For 6 films with (110) faces, the minimum direct gap, surface energy and electron affinity given here were obtained from PBE+D3(BJ) calculations carried out with VASP.

| crystal | crystal structure | film | minimum direct gap (eV) | surface energy (J/m²) | electron affinity (eV) |
|---|---|---|---|---|---|
| LiCl(110) | rock salt | 7.2 Å | 5.145 | 0.5 | 1.646 |
| ZnTe(110) | zinc blende | 10.9 Å | 1.713 | 0.5 | 3.408 |
| GaAs(110) | zinc blende | 10.1 Å | 1.018 | 0.8 | 4.114 |
| ZnS(110) | zinc blende | 5.7 Å | 2.454 | 0.7 | 3.508 |
| AlSb(110) | zinc blende | 19.5 Å | 1.236 | 0.8 | 4.185 |
| AlN(110) | rock salt | 5.7 Å | 0.761 | 3.7 | 3.791 |

The surface energy and the electron affinity tend to rise together: where the surface energy is higher, the electron affinity is mostly larger too. AlN(110) and AlSb(110) go against this: AlN(110) has the higher surface energy of the two (3.7 J/m² against 0.8 J/m²), yet its electron affinity is smaller (3.791 eV against 4.185 eV). At one end of the range stands AlSb(110), whose electron affinity of 4.185 eV is the largest in the table, and at the other end LiCl(110), with 1.646 eV.